With r2SCAN+rVV10 in the unnamed code, the work function and net spin moment per atom were calculated for 7 films that contain cobalt, and the table collects the results. The geometries come from an earlier relaxation with r2SCAN.

```json
[
  {"crystal": "Fe6Co5Ni(010)", "crystal structure": "Cmmm", "film": "17.8 Å", "work function (eV)": 5.0, "net moment per atom (μB)": 2.331},
  {"crystal": "Fe2Co3Ge(10-10)", "crystal structure": "P-3m1", "film": "10.3 Å", "work function (eV)": 4.4, "net moment per atom (μB)": 1.818},
  {"crystal": "FeCo8Ni3(10-10)", "crystal structure": "P-31m", "film": "11.1 Å", "work function (eV)": 4.6, "net moment per atom (μB)": 1.668},
  {"crystal": "FeCo4Ni4(001)", "crystal structure": "I4/mmm", "film": "3.5 Å", "work function (eV)": 4.7, "net moment per atom (μB)": 1.625},
  {"crystal": "Al5Co4Ru(101)", "crystal structure": "P4/mmm", "film": "11.2 Å", "work function (eV)": 4.1, "net moment per atom (μB)": 0.259},
  {"crystal": "La2CoCuO6(11-20)", "crystal structure": "R-3", "film": "5.5 Å", "work function (eV)": 5.4, "net moment per atom (μB)": 0.216},
  {"crystal": "Al5CoRu4(110)", "crystal structure": "P4/mmm", "film": "6.3 Å", "work function (eV)": 4.9, "net moment per atom (μB)": 0.176}
]
```

Of the crystals listed, La2CoCuO6(11-20) has the largest work function, at 5.4 eV, and Al5Co4Ru(101) the smallest work function, at 4.1 eV. The values of net spin moment per atom and work function in the table appear unrelated.